### Work function and density of states near the Fermi level of films with (10-10) faces

For 14 films with (10-10) faces we calculated the work function and density of states near the Fermi level with LDA, using Quantum ESPRESSO 7.5, and the results are collected in the following table.

| crystal | crystal structure | film | work function (eV) | DOS within 0.2 eV of the Fermi level (states/eV per atom) |
|---|---|---|---|---|
| Ti(10-10) | P6/mmm | 16.7 Å | 3.88 | 1.24 |
| HfTi2CN2(10-10) | P-3m1 | 5.3 Å | 4.16 | 0.55 |
| TaMoN2(10-10) | P-3m1 | 7.4 Å | 4.67 | 0.39 |
| ZrTiN2(10-10) | R-3m | 4.5 Å | 4.15 | 0.54 |
| Cu3Pt3Sn4Pb2(10-10) | – | 11 Å, Pb at the surface | 4.23 | 0.47 |
| NbN(10-10) | NiAs type | 10.2 Å | 3.99 | 0.51 |
| Ta2NbC3(10-10) | P-3m1 | 10.8 Å | 4.46 | 0.42 |
| Cu3PtSn2(10-10) | – | 11 Å, Pt at the surface | 4.37 | 0.36 |
| Ta2Nb2BC(10-10) | P-3m1 | 10.8 Å | 3.68 | 0.72 |
| Cu3Pt3Ge2Sn4(10-10) | – | 11 Å, Ge at the surface | 4.82 | 0.50 |
| ZrMo2N3(10-10) | P6_322 | 13.0 Å | 3.51 | 0.39 |
| ScRuGe(10-10) | P-62m | 5.9 Å | 4.11 | 0.85 |
| Sc2VN3(10-10) | P-3m1 | 10.5 Å | 3.16 | 0.39 |
| Cu3Pt3Si2Sn4(10-10) | – | 11 Å, Si at the surface | 4.97 | 0.45 |

Of the crystals in the table, Ti(10-10) has the highest density of states near the Fermi level, at 1.24 states/eV per atom, and Cu3PtSn2(10-10) has the lowest density of states near the Fermi level, at 0.36 states/eV per atom. In this table the density of states near the Fermi level and the work function are not related in any clear way.